### Computed density of states near the Fermi level and work function for films with (010) faces

The data set covers 9 films with (010) faces. For each of them it gives the density of states near the Fermi level and work function, calculated with PBE using GPAW 26.7.0.

| crystal | crystal structure | film | DOS within 0.2 eV of the Fermi level (states/eV per atom) | work function (eV) |
|---|---|---|---|---|
| CuSe2(010) | Pnnm | 15.6 Å | 0.560 | 5.06 |
| Ni2Pd2PtSi2Ge(010) | – | 12 Å, Pt at the surface | 0.504 | 4.92 |
| Co2Si(010) | Pnma | 7.4 Å | 0.929 | 4.85 |
| BeAl2Ni3(010) | Cmmm | 18.0 Å | 0.484 | 4.63 |
| ZrSn2(010) | Fddd | 4.8 Å | 0.759 | 4.45 |
| PdSn(010) | Pnma | 8.0 Å | 0.455 | 4.34 |
| Ga9SnPb2(010) | – | 8 Å, Pb at the surface | 0.253 | 4.02 |
| Sc2Nb2AgAu(010) | Cm | 9.1 Å | 0.930 | 3.59 |
| Ba4Al2BiSb(010) | – | 10 Å, Bi at the surface | 0.907 | 2.88 |

The largest work function in the table belongs to CuSe2(010), at 5.06 eV, and the smallest to Ba4Al2BiSb(010), at 2.88 eV. No clear connection between work function and density of states near the Fermi level can be seen in these data. For Ni2Pd2PtSi2Ge(010) the work function is 4.92 eV, for Co2Si(010) it is 4.85 eV, almost the same. The density of states near the Fermi level differs clearly, with 0.504 states/eV per atom for Ni2Pd2PtSi2Ge(010) and 0.929 states/eV per atom for Co2Si(010).